The table collects calculated electron affinity, ionisation energy and band gap for 9 films that contain sulfur. The method was PW91, and the program GPAW. The crystal structures had been relaxed beforehand with another method, PBE.

| crystal | crystal structure | film | electron affinity (eV) | ionisation energy (eV) | band gap (eV) |
|---|---|---|---|---|---|
| MgCdS2(11-20) | P3m1 | 8.2 Å | 3.964 | 6.40 | 2.43 |
| GaInS3(11-20) | R3c | 12.9 Å | 4.871 | 6.20 | 1.33 |
| ZnCdSeS(11-20) | P3m1 | 4.1 Å | 3.513 | 6.17 | 2.65 |
| Mg2SeS(11-20) | P3m1 | 6.2 Å | 3.181 | 6.14 | 2.95 |
| CdS(110) | zinc blende | 16.8 Å | 4.735 | 6.09 | 1.36 |
| AgGaS2(110) | I-42d | 8.2 Å | 4.388 | 6.00 | 1.61 |
| CdZnS2(10-10) | P6_3mc | 10.4 Å | 4.575 | 5.78 | 1.21 |
| Mg2TeS(010) | Cm | 10.8 Å | 3.474 | 5.73 | 2.25 |
| WSBr(001) | F-43m | 5.0 Å | 4.207 | 4.47 | 0.27 |

On the whole, the band gap is smaller where the electron affinity is larger, though the tendency is not without exceptions. Not every pair fits, however. For CdS(110) and WSBr(001) the electron affinity is 4.735 eV and 4.207 eV, and the band gap is 1.36 eV and 0.27 eV, so the larger electron affinity here goes with the larger band gap. Averaged over the 3 crystals that contain magnesium, the electron affinity is 3.540 eV. Over the remaining crystals it is 4.381 eV. The largest electron affinity in the table belongs to GaInS3(11-20), at 4.871 eV, and the smallest to Mg2SeS(11-20), at 3.181 eV.